For 13 films that contain antimony, the table gives the surface energy and mean nearest-neighbour distance as calculated with SevenNet-l3i5. The calculations were run in SevenNet.

| crystal | crystal structure | film | surface energy (J/m²) | mean nearest-neighbour distance (Å) |
|---|---|---|---|---|
| Li3Zn2SbO6(010) | C2/m | 13.7 Å | 0.889 | 2.041 |
| AlGa2SbAs2(100) | I-4m2 | 6.2 Å | 0.537 | 2.502 |
| LaAlNiSb(100) | Pmn2_1 | 4.2 Å | 0.635 | 2.549 |
| ScNiSb(110) | half-Heusler | 6.4 Å | 1.251 | 2.604 |
| Li2PtSb(110) | F-43m | 4.5 Å | 0.458 | 2.607 |
| NaFe2Sb2(100) | I4/mmm | 5.2 Å | 0.715 | 2.649 |
| GaAlSb2(010) | Pmc2_1 | 15.0 Å | 0.454 | 2.659 |
| Ga5BiSb4(11-20) | R3m | 4.4 Å | 0.345 | 2.660 |
| Li4CuAgSb2(11-20) | R3m | 9.2 Å | 0.379 | 2.669 |
| In2SbAs(100) | P-4m2 | 11.4 Å | 0.344 | 2.755 |
| Ca3Al2GaSb(100) | Imm2 | 6.5 Å | 0.581 | 2.838 |
| BaPtSb(11-20) | P-6m2 | 11.3 Å | 0.502 | 2.872 |
| BaCd2BiSb(11-20) | P3m1 | 9.9 Å | 0.286 | 3.049 |

Across most of the table, the crystals with a higher surface energy are the ones with a smaller mean nearest-neighbour distance. GaAlSb2(010) and Ca3Al2GaSb(100) are one counterexample. The surface energy of Ca3Al2GaSb(100) (0.581 J/m²) is higher than that of GaAlSb2(010) (0.454 J/m²), but the mean nearest-neighbour distance of Ca3Al2GaSb(100) (2.838 Å) is larger than that of GaAlSb2(010) (2.659 Å).

Another case that does not follow the tendency is BaPtSb(11-20) compared with Ga5BiSb4(11-20). With 0.502 J/m², BaPtSb(11-20) has the higher surface energy of the two, against 0.345 J/m² for Ga5BiSb4(11-20), but its mean nearest-neighbour distance of 2.872 Å is larger than the 2.660 Å found for Ga5BiSb4(11-20). The mean nearest-neighbour distance ranges from 2.041 Å for Li3Zn2SbO6(010) to 3.049 Å for BaCd2BiSb(11-20).